### A look at formation energy and mean nearest-neighbour distance across crystals that contain carbon

Below you'll find the formation energy and mean nearest-neighbour distance of 9 crystals that contain carbon. Everything was calculated in CP2K 2026.2 at the rev-vdW-DF2 level.

```json
[
  {"crystal": "Si4GePb2C5 (P3m1)", "formation energy (eV/atom)": 0.39, "mean nearest-neighbour distance (Å)": 2.021},
  {"crystal": "GeSn2C (P-4m2)", "formation energy (eV/atom)": 0.68, "mean nearest-neighbour distance (Å)": 2.404},
  {"crystal": "NbSi5Ge3C3 (P3m1)", "formation energy (eV/atom)": 0.17, "mean nearest-neighbour distance (Å)": 2.169},
  {"crystal": "CaCd2C3N6 (C2/m)", "formation energy (eV/atom)": -0.33, "mean nearest-neighbour distance (Å)": 1.534},
  {"crystal": "Al2CS (R-3m)", "formation energy (eV/atom)": -0.50, "mean nearest-neighbour distance (Å)": 2.216},
  {"crystal": "SiC3 (P-4m2)", "formation energy (eV/atom)": 0.40, "mean nearest-neighbour distance (Å)": 1.697},
  {"crystal": "Hf4Ta2NbC7 (C2/m)", "formation energy (eV/atom)": -1.01, "mean nearest-neighbour distance (Å)": 2.256},
  {"crystal": "Sr3Zr3In2C2 (P-4m2)", "formation energy (eV/atom)": -0.09, "mean nearest-neighbour distance (Å)": 2.596},
  {"crystal": "Ti6TaWC8 (P2/m)", "formation energy (eV/atom)": -0.88, "mean nearest-neighbour distance (Å)": 2.164}
]
```

The highest formation energy in the table belongs to GeSn2C, at 0.68 eV/atom, and the lowest to Hf4Ta2NbC7, at -1.01 eV/atom. Sorting by formation energy doesn't put mean nearest-neighbour distance in any recognisable order here. Averaged over the 3 crystals that contain germanium, formation energy comes to 0.41 eV/atom. For all the others it's -0.40 eV/atom.